Calculated longitudinal speed of sound, bulk modulus and volume per atom for crystals that contain lead

The table below lists the longitudinal speed of sound, bulk modulus and volume per atom of 15 crystals that contain lead, calculated with PET-OMAD-S in UPET.

| crystal | longitudinal speed of sound (km/s) | bulk modulus (GPa) | volume per atom (Å³) |
|---|---|---|---|
| SnPb6Te6Se (R3m) | 2.921 | 41.4 | 32.4 |
| Hg3PbSe4 (P-43m) | 2.626 | 44.8 | 31.1 |
| Sn3Pb3Te5S (Pmmm) | 3.131 | 43.2 | 31.1 |
| ZnPbTe2 (R-3m) | 3.031 | 49.4 | 27.5 |
| Pb2SeS (Imma) | 3.195 | 50.4 | 27.1 |
| YZnPb (half-Heusler) | 2.953 | 54.6 | 24.6 |
| CdPb3S4 (R-3m) | 3.497 | 59.5 | 24.1 |
| Mg3PbS4 (Pm-3m) | 5.359 | 67.4 | 20.0 |
| YPd2Pb (Heusler) | 3.561 | 103.2 | 19.5 |
| Ti2CdPb (Pmmm) | 4.038 | 95.0 | 19.0 |
| Pd8Ge4SnPb3 (Cm) | 3.797 | 111.9 | 18.0 |
| Si3Ge2PbC2 (Cmm2) | 5.187 | 90.4 | 16.9 |
| BaPbO3 (cubic perovskite) | 4.800 | 108.3 | 15.9 |
| PbTiO3 (cubic perovskite) | 5.974 | 176.0 | 12.0 |
| Ge3PbO8 (Immm) | 6.357 | 189.7 | 10.6 |

In general, where the longitudinal speed of sound is higher, the volume per atom is smaller, with some exceptions. It does not hold for Mg3PbS4 and Pd8Ge4SnPb3. Here the crystal with the higher longitudinal speed of sound, Mg3PbS4 (5.359 km/s against 3.797 km/s), is also the one whose volume per atom is larger (20.0 Å³ against 18.0 Å³). Ge3PbO8 has the highest longitudinal speed of sound in the table, at 6.357 km/s, and Hg3PbSe4 the lowest, at 2.626 km/s. The 3 crystals that contain oxygen have a mean longitudinal speed of sound of 5.710 km/s, the others one of 3.608 km/s.